The following Fermi velocity and density of states near the Fermi level of 9 crystals that contain palladium come from calculations I ran in Elk 10.4.9 with PBEsol. All structures used here had first been relaxed with r2SCAN. The mean atomic mass column comes from the formula alone, not from the calculations.

```
crystal	mean Fermi velocity (×10⁵ m/s)	mean atomic mass (u)	DOS within 0.2 eV of the Fermi level (states/eV per atom)
PdTe (rock salt)	9.31	117.01	0.63
PdPb (NiAs type)	7.83	156.81	0.54
InPd2Ge (C222)	5.69	100.07	0.50
Au2PdSn (P-6m2)	7.03	154.77	0.47
MgPd (CsCl type)	7.84	65.36	0.45
In2Pd (antifluorite)	11.50	112.02	0.38
In2Pd (P4/mmm)	9.82	112.02	0.38
InPd (CsCl type)	9.94	110.62	0.37
AlPd (CsCl type)	10.46	66.70	0.32
```

At the top end of density of states near the Fermi level is PdTe with 0.63 states/eV per atom. At the bottom end is AlPd with 0.32 states/eV per atom. Where the density of states near the Fermi level is higher, the Fermi velocity tends to be lower. The tendency does not hold for PdTe and Au2PdSn. Although PdTe has the higher density of states near the Fermi level, 0.63 states/eV per atom compared with 0.47 states/eV per atom, its Fermi velocity of 9.31 ×10⁵ m/s is higher than the 7.03 ×10⁵ m/s of Au2PdSn.